Films that contain indium, calculated band gap and ionisation energy

Set: 14 films that contain indium. Quantities: band gap and ionisation energy. Source: LDA calculations in SIESTA 5.4.2. The input structures had been relaxed with PBE first.

```
crystal             crystal structure                    film  band gap (eV)  ionisation energy (eV)
Al2GaInN4(010)                     Cm                   6.5 Å            1.6                    5.87
Ga3InSb4(11-20)                   R3m                  11.2 Å            0.4                    4.63
InAlN2(11-20)                    P3m1                   8.3 Å            1.0                    5.47
AlIn2SbAs2(100)                  Imm2                   8.7 Å            0.9                    4.99
InAs(11-20)                  wurtzite                   8.7 Å            1.0                    5.27
Al2InSb2As(11-20)                P3m1                   6.6 Å            0.3                    5.04
GaInSbAs(11-20)                   R3m                   6.6 Å            0.2                    4.91
InAlSb2(11-20)                    R3m                   4.5 Å            1.2                    5.06
In5Sb2As3(100)                   Imm2                   4.5 Å            1.3                    5.15
Li2InCuP2(001)                      –  7 Å, Li at the surface            0.6                    3.46
AlInS3(11-20)                     R3c                  12.7 Å            1.3                    6.44
AlGa2In2As5(11-20)                R3m                   6.3 Å            0.5                    5.23
AlInO3(100)                      C2/m                  12.8 Å            2.2                    6.98
AlGaInP3(11-20)                  P3m1                   4.0 Å            2.0                    5.81
```

Of all entries, AlInO3(100) shows the largest band gap, 2.2 eV. At the other end is GaInSbAs(11-20), with 0.2 eV. A higher ionisation energy usually goes with a larger band gap in this table. Compare InAlN2(11-20) and In5Sb2As3(100). InAlN2(11-20) has the higher ionisation energy, 5.47 eV against 5.15 eV. Its band gap, 1.0 eV, is still smaller than the 1.3 eV of In5Sb2As3(100). Al2InSb2As(11-20) and InAlSb2(11-20) have nearly the same ionisation energy, 5.04 eV and 5.06 eV. Their band gap differs clearly: 0.3 eV against 1.2 eV. Mean band gap: 0.7 eV for the 6 crystals that contain arsenic, 1.3 eV for the others.